### Computed distance to the site's neighbours, substitution energy and change in volume per atom of cadmium-doped crystals

The following table covers 9 cadmium-doped crystals. It shows their calculated distance to the site's neighbours, substitution energy and change in volume per atom, obtained with PET-OMat-S in UPET.

| crystal | crystal structure | defect | mean distance to neighbours (Å) | substitution energy (eV) | change in volume (%) |
|---|---|---|---|---|---|
| ScAlMgO4 | R3m | Cd-doped, cell of 28 atoms | 2.152 | 6.87 | 4.663 |
| CsCaCl3 | Cmmm | Cd-doped, −1.5% biaxial strain in the (110) plane, cell of 30 atoms | 2.663 | 4.03 | −0.729 |
| Ca2Cu6P5 | I4/mmm | Cd-doped, cell of 26 atoms | 3.059 | 3.28 | 0.457 |
| MgCuP | Pnma | Cd-doped, cell of 24 atoms | 2.606 | 1.43 | 3.915 |
| Au2PbP2 | Cmcm | Cd-doped, cell of 30 atoms | 2.562 | 0.64 | 0.873 |
| InHgAsSe | R3m | Cd-doped, cell of 28 atoms | 2.668 | 0.59 | −0.213 |
| ZnS | P6_3mc | Cd-doped, cell of 32 atoms | 2.511 | 0.53 | 1.665 |
| GaInSb2 | R3m | Cd-doped, cell of 28 atoms | 2.804 | 0.35 | −0.423 |
| SnP | rock salt | Cd-doped, cell of 32 atoms | 2.818 | 0.16 | −0.586 |

On the whole, a larger distance to the site's neighbours goes with a smaller change in volume per atom in this table. A few crystals may not follow this. The tendency does not hold everywhere. Take Cd-doped Ca2Cu6P5 and Cd-doped CsCaCl3. The distance to the site's neighbours of Cd-doped Ca2Cu6P5 is 3.059 Å and that of Cd-doped CsCaCl3 is 2.663 Å, so Cd-doped Ca2Cu6P5 has the larger distance to the site's neighbours. Even so, the change in volume per atom of Cd-doped Ca2Cu6P5 is larger than that of Cd-doped CsCaCl3, 0.457 % compared with −0.729 %.

Two points apply to the defects. They are neutral, and their energies are for exchange of atoms with the pure elements.